**Table of band gap, density and mean nearest-neighbour distance for crystals of space group Cm that contain oxygen**

The table below gives the band gap, density and mean nearest-neighbour distance of 13 crystals of space group Cm that contain oxygen, as calculated with r2SCAN+rVV10 in the unnamed plane-wave code. It should be understood that the mean atomic mass follows from the formula and is not a calculated result.

| crystal | band gap (eV) | density (g/cm³) | mean atomic mass (u) | mean nearest-neighbour distance (Å) |
|---|---|---|---|---|
| W3Te5O | 0.9 | 9.17 | 133.9 | 2.43 |
| La3LuO6 | 4.2 | 7.44 | 68.8 | 2.30 |
| La3YO6 | 4.3 | 6.43 | 60.2 | 2.34 |
| Hf2WMoO10 | 1.0 | 7.10 | 56.9 | 1.88 |
| La3ScO6 | 4.0 | 5.95 | 55.8 | 2.22 |
| MgSn3O4 | 1.4 | 5.82 | 55.6 | 2.07 |
| Y2HfSiO7 | 5.1 | 5.22 | 45.1 | 1.85 |
| Y2ZrSiO7 | 5.1 | 4.27 | 37.2 | 1.85 |
| Y2TiSiO7 | 4.9 | 4.02 | 33.3 | 1.80 |
| ScGaO3 | 3.7 | 4.65 | 32.5 | 1.91 |
| SiGeN2O | 4.4 | 3.80 | 28.9 | 1.70 |
| AlGaO3 | 4.0 | 4.87 | 28.9 | 1.82 |
| Sc2SiGeO7 | 5.1 | 3.85 | 27.5 | 1.74 |

The largest mean nearest-neighbour distance in the table belongs to W3Te5O (2.43 Å). The smallest is that of SiGeN2O (1.70 Å). Crystals with a larger mean nearest-neighbour distance tend, on the whole, to have a higher density as well. The tendency does not hold for La3ScO6 and Hf2WMoO10. With a mean nearest-neighbour distance of 2.22 Å, La3ScO6 lies above Hf2WMoO10 at 1.88 Å, yet the density of La3ScO6 is lower, with 5.95 g/cm³ against 7.10 g/cm³.